The table below lists the maximum shift of a host atom, defect formation energy, outward shift of the neighbours and density of states near the Fermi level of 13 point defects in crystals that contain copper, and every value in it was calculated with r2SCAN in VASP 6.6.1.

```
crystal  crystal structure                                                defect  max. shift of a host atom (Å)  defect formation energy (eV)  mean outward shift of neighbours (Å)  DOS within 0.4 eV of the Fermi level (states/eV per atom)
Al3CuAg               P3m1                   Cu-on-Ag antisite, cell of 30 atoms                            0.1                          -0.6                                 -0.07                                                       0.26
Al2Cu         antifluorite                   Al-on-Cu antisite, cell of 24 atoms                            0.1                           0.7                                  0.13                                                       0.26
Cu2Pt               I4/mmm                          Pt vacancy, cell of 26 atoms                            0.3                           1.6                                 -0.07                                                       0.43
CuAsS                 Pnma                   Cu-on-As antisite, cell of 24 atoms                            0.2                           0.8                                  0.03                                                       0.27
Cu5Pt                 Cmmm     Pt-on-Cu antisite (site 3 of 3), cell of 36 atoms                            0.1                          -0.3                                  0.04                                                       0.33
Cu3Ag           Cu3Au type                   Cu-on-Ag antisite, cell of 32 atoms                            0.1                          -0.4                                 -0.06                                                       0.30
Cu7Ir               P4/mmm            Cu vacancy (site 3 of 4), cell of 31 atoms                            0.0                           1.5                                 -0.03                                                       0.56
NiCu2                 Immm                          Cu vacancy, cell of 26 atoms                            0.1                           1.5                                 -0.02                                                       0.85
Cu3Au           Cu3Au type                   Cu-on-Au antisite, cell of 32 atoms                            0.1                           0.2                                 -0.06                                                       0.29
Mg3CuO4              Pm-3m                          Cu vacancy, cell of 31 atoms                            0.2                           0.7                                  0.18                                                       0.16
Al5Cu                P-3m1     Cu-on-Al antisite (site 3 of 3), cell of 24 atoms                            0.0                          -0.1                                 -0.02                                                       0.38
NiCuSe2               P3m1  Ni vacancy (next to 3 Ni and 3 Se), cell of 35 atoms                            0.2                           0.5                                  0.08                                                       0.55
CuPt                  R-3m                   Pt-on-Cu antisite, cell of 32 atoms                            0.1                           0.0                                  0.03                                                       0.53
```

The maximum shift of a host atom and the outward shift of the neighbours do not seem to follow each other in any clear way for the crystals listed.

We treat every defect as neutral, and the energies assume that atoms are exchanged with the pure elements.